For 6 phosphorus-doped crystals, the change in volume per atom, density of states near the Fermi level and distance to the site's neighbours shown below come from calculations with HISS, run in the unnamed code.

```
crystal  crystal structure                     defect  change in volume (%)  DOS within 0.4 eV of the Fermi level (states/eV per atom)  mean distance to neighbours (Å)
YC2                 I4/mmm  P-doped, cell of 24 atoms                   3.3                                                      0.197                             1.69
Sc2C             CdI2 type  P-doped, cell of 27 atoms                   3.1                                                      0.551                             2.50
Si6GeC                 R3m  P-doped, cell of 32 atoms                  −0.2                                                      0.087                             2.07
Ti5Se4                I4/m  P-doped, cell of 27 atoms                  −0.2                                                      0.474                             2.49
InAs             rock salt  P-doped, cell of 32 atoms                  −0.6                                                      0.444                             2.75
Zr5Te4                I4/m  P-doped, cell of 27 atoms                  −0.9                                                      0.536                             2.69
```

Where the change in volume per atom is larger, the distance to the site's neighbours is mostly smaller. The tendency has exceptions, among them P-doped Sc2C and P-doped Si6GeC. Although the change in volume per atom of P-doped Sc2C is larger, at 3.1 % against −0.2 %, its distance to the site's neighbours is larger: 2.50 Å against 2.07 Å. Split the table in two. The 3 crystals that contain carbon average 2.1 % in change in volume per atom, the remainder −0.6 %.